Results for crystals of space group Cmmm, longitudinal speed of sound, bulk modulus and transverse speed of sound

For 16 crystals of space group Cmmm, longitudinal speed of sound, bulk modulus and transverse speed of sound were computed with SevenNet-0, using SevenNet, and are collected below. Caveat: calculations of this kind say nothing about whether each of these crystals can be made. Some exist only on paper.

```
crystal      longitudinal speed of sound (km/s)  bulk modulus (GPa)  transverse speed of sound (km/s)
ZrTaMo                                    3.999              151.13                             1.260
Ni3IrSi8                                  5.249              146.77                             1.415
Sr2I2O                                    3.044               28.81                             1.528
MnFe2Ni2Pt3                               3.091               74.09                             1.790
Ni2PtRu3                                  4.736              231.78                             1.818
YbPd3Pt2                                  3.940              143.60                             1.896
Na2PrTe2F                                 3.519               29.17                             1.951
Fe3Ni2Pt                                  4.551              158.80                             2.189
Fe5Ni3                                    5.392              178.85                             2.358
Zn2PbO4                                   4.962              123.33                             2.386
Zn2CdCo6Si3                               5.830              193.46                             2.638
Hf2TiNbN4                                 6.334              288.87                             3.017
CrWSi4                                    6.559              221.56                             3.181
La3TiAl2O9                                6.591              175.49                             3.443
ScAlIn2N4                                 6.834              190.64                             3.537
VGeO4                                     7.868              215.40                             3.891
```

On the whole, longitudinal speed of sound and bulk modulus rise together. Where the longitudinal speed of sound is higher, the bulk modulus is mostly higher too. Not every pair follows the tendency. The longitudinal speed of sound of La3TiAl2O9 is higher than that of Ni2PtRu3 (6.591 km/s versus 4.736 km/s), while its bulk modulus of 175.49 GPa is lower than the 231.78 GPa of Ni2PtRu3. Also off the trend are Zn2PbO4 and ZrTaMo. The longitudinal speed of sound of Zn2PbO4 is higher (4.962 km/s against 3.999 km/s), while its bulk modulus is lower than that of ZrTaMo (123.33 GPa against 151.13 GPa). Of all entries, Hf2TiNbN4 comes out with the highest bulk modulus (288.87 GPa) and Sr2I2O with the lowest bulk modulus (28.81 GPa).